Results for crystals of space group P6_3mc that contain oxygen: band gap and formation energy

All values in the table come from PBEsol calculations in VASP, and they cover the band gap and formation energy of 9 crystals of space group P6_3mc that contain oxygen.

| crystal | band gap (eV) | formation energy (eV/atom) |
|---|---|---|
| CdO | 0.000 | −1.0151 |
| MnAg6O4 | 0.000 | −0.3009 |
| MgCd4O5 | 0.000 | −1.3307 |
| AlBiO4 | 0.758 | −1.3955 |
| CdHBrO | 1.548 | −1.0785 |
| Li6MnO4 | 1.742 | −1.6871 |
| Mg2ZnO3 | 2.001 | −2.3039 |
| AlPO4 | 5.454 | −2.7190 |
| SiCO4 | 5.847 | −1.7752 |

There is a tendency for a higher formation energy to come with a smaller band gap. CdHBrO and MgCd4O5 go the other way. The formation energy is −1.0785 eV/atom for CdHBrO and −1.3307 eV/atom for MgCd4O5, so higher for CdHBrO, but the band gap of CdHBrO is larger, 1.548 eV against 0.000 eV. Looking at formation energy, MnAg6O4 comes out highest at −0.3009 eV/atom and AlPO4 lowest at −2.7190 eV/atom.